Below are 10 crystals with the wurtzite structure. For each one the table gives the mean nearest-neighbour distance, lattice parameter c and Fermi velocity, as calculated with r2SCAN in VASP 6.6.1.

```
crystal  mean nearest-neighbour distance (Å)   c (Å)  mean Fermi velocity (×10⁵ m/s)
PaN                                    2.213  6.5406                            2.04
CuO                                    1.906  5.3538                            2.34
VN                                     1.860  5.4553                            2.47
PdO                                    1.956  6.5783                            3.07
WC                                     1.975  5.9685                            3.52
InS                                    2.639  8.2188                            4.12
PdS                                    2.332  6.8823                            4.37
PdSe                                   2.444  7.2566                            4.77
InC                                    2.201  6.0967                            5.03
PdTe                                   2.594  7.7148                            5.58
```

A larger mean nearest-neighbour distance mostly comes with a larger lattice parameter c in this table, though not in every case. Exceptions exist. For InC, the mean nearest-neighbour distance is 2.201 Å and the lattice parameter c 6.0967 Å, for PdO they are 1.956 Å and 6.5783 Å, so the mean nearest-neighbour distance of InC is larger while its lattice parameter c is smaller. The table spans mean nearest-neighbour distance values from 1.860 Å for VN up to 2.639 Å for InS.